## Computed maximum gap near the Fermi level and distance to the site's neighbours of selected point defects in crystals that contain iron

The maximum gap near the Fermi level and distance to the site's neighbours in this table were calculated for 8 point defects in crystals that contain iron with r2SCAN. The calculations were run in VASP.

\begin{tabular}{lrrrr}
\hline
crystal & crystal structure & defect & max. gap near the Fermi level (eV) & mean distance to neighbours (Å) \\
\hline
NbFeP & half-Heusler & 25\% Te & 0.507 & 2.495 \\
NaFeO2 & C2/m & Ag-doped, cell of 32 atoms & 0.521 & 2.417 \\
NbFeSb & half-Heusler & Ge-doped, cell of 24 atoms & 0.703 & 2.524 \\
FeBO3 & R-3c & Co-doped, cell of 40 atoms & 0.826 & 1.984 \\
FeS2 & Pnnm & Se-doped, cell of 24 atoms & 1.238 & 2.301 \\
LaFe2BiO6 & R3 & Ni-doped, cell of 30 atoms & 1.257 & 2.023 \\
CaMgFeH6 & F-43m & Al-doped, cell of 36 atoms & 1.389 & 1.702 \\
BiFeO3 & R3c & Ta-doped, cell of 40 atoms & 1.474 & 2.033 \\
\hline
\end{tabular}

The maximum gap near the Fermi level and the distance to the site's neighbours tend to move in opposite directions: a larger maximum gap near the Fermi level usually comes with a smaller distance to the site's neighbours. Not every pair follows the pattern. For Ta-doped BiFeO3 and Co-doped FeBO3, the maximum gaps near the Fermi level are 1.474 eV and 0.826 eV, so Ta-doped BiFeO3 has the larger maximum gap near the Fermi level, yet the distances to the site's neighbours are 2.033 Å and 1.984 Å, and the distance to the site's neighbours of Ta-doped BiFeO3 is the larger one. The distance to the site's neighbours ranges from 1.702 Å for Al-doped CaMgFeH6 to 2.524 Å for Ge-doped NbFeSb.